**Crystals that contain ruthenium compared by degree of spin polarisation near the Fermi level and net spin moment per atom**

Collected below are 11 crystals that contain ruthenium and their degree of spin polarisation near the Fermi level and net spin moment per atom, each value the result of a vdW-DF-cx calculation in SIESTA. These values rest on structures that had already been relaxed with a different method, PBE.

| crystal | structure | degree of spin polarisation (%) | net moment per atom (μB) |
|---|---|---|---|
| Co5NiRu | Cm | 36 | 1.15 |
| Mn3Ru3Ge2 | Amm2 | 8 | 0.92 |
| Co2NiRu3 | P-3m1 | 7 | 0.50 |
| SrRuO3 | Imma | 29 | 0.37 |
| CoRu2 | CdI2 type | 3 | 0.34 |
| SrRuO3 | cubic perovskite | 6 | 0.34 |
| SrRuO3 | I4/mcm | 19 | 0.32 |
| SrRu2PbO6 | I-42m | 25 | 0.30 |
| Sr2RuSnO6 | I4/m | 99 | 0.20 |
| RuSnPb2O6 | Pmm2 | 7 | 0.13 |
| La2VRuO6 | P4/mmm | 59 | 0.11 |

Co5NiRu tops the list for net spin moment per atom with 1.15 μB, while La2VRuO6 comes last with 0.11 μB. No clear pattern links degree of spin polarisation near the Fermi level and net spin moment per atom among these crystals. For net spin moment per atom, the 7 crystals that contain oxygen average 0.25 μB, against 0.73 μB for the others.